We look at 11 crystals that contain tin. Their mean nearest-neighbour distance, effective electron mass and density were calculated with PBEsol. The code was SIESTA 5.4.2.

```
crystal                 mean nearest-neighbour distance (Å)  electron mass (mₑ)  density (g/cm³)
Ba2SrZr2SnO9 (Cmmm)                                   2.235               0.724             6.25
TaSn2BiO6 (Pmm2)                                      2.070               0.591             7.33
ZrSnPb2Se6 (Cm)                                       2.620               0.468             5.63
SiGeSnO6 (P1)                                         1.724               0.437             4.25
Tl2SnCl6 (Fm-3m)                                      2.693               0.385             5.14
SiSn3O8 (P3m1)                                        1.799               0.356             2.74
Hf3SnO8 (P4/mmm)                                      2.188               0.341            10.01
Ba4ZrTiSn2O12 (I4/mmm)                                2.203               0.293             6.65
SrAl2SnO6 (R32)                                       1.968               0.240             5.65
ZnSn2O5 (Cmcm)                                        2.042               0.204             5.91
Zn2SnO4 (Pbam)                                        1.960               0.165             6.38
```

The highest density in the table belongs to Hf3SnO8. The lowest belongs to SiSn3O8. Is mean nearest-neighbour distance related to density in this table? Not in any clear way.